Reading a table of films that contain vanadium: band gap, surface energy and electron affinity

We begin with a table of 13 films that contain vanadium, giving the band gap, surface energy and electron affinity of each as calculated with PBE in the program GPAW 26.7.0.

```json
[
  {"crystal": "V4GaS8(001)", "crystal structure": "F-43m", "film": "4.9 Å", "band gap (eV)": 0.2, "surface energy (J/m²)": 0.294, "electron affinity (eV)": 5.102},
  {"crystal": "MgV2O6(010)", "crystal structure": "C2/m", "film": "6.9 Å", "band gap (eV)": 2.8, "surface energy (J/m²)": 0.351, "electron affinity (eV)": 4.704},
  {"crystal": "Na4VSbAs4(010)", "crystal structure": "I222", "film": "7.0 Å", "band gap (eV)": 0.3, "surface energy (J/m²)": 0.356, "electron affinity (eV)": 3.464},
  {"crystal": "NbVO4(100)", "crystal structure": "Imm2", "film": "4.0 Å", "band gap (eV)": 0.3, "surface energy (J/m²)": 0.371, "electron affinity (eV)": 3.936},
  {"crystal": "BiVO4(110)", "crystal structure": "I4_1/amd", "film": "10.5 Å", "band gap (eV)": 2.5, "surface energy (J/m²)": 0.405, "electron affinity (eV)": 5.134},
  {"crystal": "CaV2O6(110)", "crystal structure": "C2/m", "film": "10.4 Å", "band gap (eV)": 2.5, "surface energy (J/m²)": 0.422, "electron affinity (eV)": 4.770},
  {"crystal": "NbVO5(100)", "crystal structure": "Pmn2_1", "film": "3.7 Å", "band gap (eV)": 2.4, "surface energy (J/m²)": 0.427, "electron affinity (eV)": 4.660},
  {"crystal": "TaVO5(010)", "crystal structure": "P2_1/m", "film": "7.5 Å", "band gap (eV)": 1.7, "surface energy (J/m²)": 0.484, "electron affinity (eV)": 5.000},
  {"crystal": "VCrO4(110)", "crystal structure": "I4_1md", "film": "6.8 Å", "band gap (eV)": 0.3, "surface energy (J/m²)": 0.579, "electron affinity (eV)": 5.917},
  {"crystal": "YVO4(001)", "crystal structure": "I4_1/a", "film": "8.5 Å", "band gap (eV)": 2.6, "surface energy (J/m²)": 0.617, "electron affinity (eV)": 4.643},
  {"crystal": "HfVO4(010)", "crystal structure": "Pc", "film": "9.9 Å", "band gap (eV)": 0.2, "surface energy (J/m²)": 1.215, "electron affinity (eV)": 4.529},
  {"crystal": "VGaC2(10-10)", "crystal structure": "P6_3mc", "film": "5.7 Å", "band gap (eV)": 0.6, "surface energy (J/m²)": 1.219, "electron affinity (eV)": 4.650},
  {"crystal": "VAlC2(11-20)", "crystal structure": "P3m1", "film": "6.8 Å", "band gap (eV)": 0.4, "surface energy (J/m²)": 1.883, "electron affinity (eV)": 3.925}
]
```

No crystal in the table exceeds the electron affinity of VCrO4(110), which is 5.917 eV, and none falls below that of Na4VSbAs4(010), which is 3.464 eV. In this table there is no clear relation between the surface energy and the electron affinity.